# Crystals that contain mercury: Young's modulus, volume per atom and bulk modulus

Here are 6 crystals that contain mercury, each with its Young's modulus, volume per atom and bulk modulus. The numbers come from calculations with PBEsol, run in VASP 6.6.1.

| crystal | structure | Young's modulus (GPa) | volume per atom (Å³) | bulk modulus (GPa) |
|---|---|---|---|---|
| CdHgTeSe | Pmm2 | 38 | 31.460 | 46.2 |
| HgSe | zinc blende | 39 | 29.016 | 51.5 |
| Cd3HgSe3S | R3m | 42 | 27.523 | 54.1 |
| HfCu2HgS4 | I-42m | 44 | 20.591 | 79.5 |
| Cd3HgSeS3 | Pm | 44 | 25.810 | 58.5 |
| Mg2ZnHgSe4 | Cm | 44 | 25.851 | 51.8 |

The volume per atom is largest for CdHgTeSe (31.460 Å³) and smallest for HfCu2HgS4 (20.591 Å³). As a rule, the volume per atom is smaller where the bulk modulus is higher. Cd3HgSe3S and Mg2ZnHgSe4 break the pattern. The bulk modulus of Cd3HgSe3S, 54.1 GPa, is higher than the 51.8 GPa of Mg2ZnHgSe4. Even so, its volume per atom is larger: 27.523 Å³ against 25.851 Å³. Among the crystals, 3 contain sulfur. Their mean volume per atom is 24.641 Å³, compared with 28.776 Å³ for the others.